Computed density of states near the Fermi level, change in volume per atom and distance to the site's neighbours of point defects in crystals that contain tin

The values of density of states near the Fermi level, change in volume per atom and distance to the site's neighbours in the table come from r2SCAN calculations in the unnamed plane-wave code on 10 point defects in crystals that contain tin.

| crystal | crystal structure | defect | DOS within 0.4 eV of the Fermi level (states/eV per atom) | change in volume (%) | mean distance to neighbours (Å) |
|---|---|---|---|---|---|
| LaNiAuSn2 | Cmme | Sb-doped, cell of 30 atoms | 0.392 | 0.073 | 2.7613 |
| V3Sn | Pm-3n | 16.7% Mo | 1.073 | 1.524 | 2.8783 |
| Ir5Sn7 | I4mm | Bi-doped, cell of 36 atoms | 0.325 | 0.625 | 2.7665 |
| Si7Sn5 | Cm | 7.14% As | 0.148 | 0.654 | 2.6883 |
| SiGe6Sn | R3m | Al-doped, cell of 32 atoms | 0.118 | 0.210 | 2.4577 |
| Si7Sn | P3m1 | As-doped, cell of 32 atoms | 0.123 | 0.358 | 2.4638 |
| Si2GeSn | P-6m2 | Bi-doped, cell of 32 atoms | 0.147 | 0.791 | 2.6903 |
| Si4Sn3 | R3m | 4.17% Al | 0.127 | 0.505 | 2.5558 |
| Ge5Sn2Pb3 | R3m | 12.5% Bi | 0.130 | 1.244 | 2.8022 |
| CuAgAu3Sn3 | Pm | 8.33% Cd | 0.371 | 0.609 | 2.8667 |

At 2.8783 Å, the distance to the site's neighbours of V3Sn with 16.7% Mo exceeds that of every other crystal here, and at 2.4577 Å, the distance to the site's neighbours of Al-doped SiGe6Sn falls below all the rest. A larger distance to the site's neighbours tends to go with a higher density of states near the Fermi level in this set. Ge5Sn2Pb3 with 12.5% Bi and Sb-doped LaNiAuSn2 run against this tendency: Ge5Sn2Pb3 with 12.5% Bi has the larger distance to the site's neighbours of the two (2.8022 Å against 2.7613 Å), yet its density of states near the Fermi level, 0.130 states/eV per atom, is lower than that of Sb-doped LaNiAuSn2, 0.392 states/eV per atom. Compare V3Sn with 16.7% Mo and CuAgAu3Sn3 with 8.33% Cd: the distance to the site's neighbours is almost equal (2.8783 Å, 2.8667 Å), whereas the density of states near the Fermi level differs clearly (1.073 states/eV per atom, 0.371 states/eV per atom). The 5 crystals that contain silicon have a mean distance to the site's neighbours of 2.5712 Å, the others one of 2.8150 Å.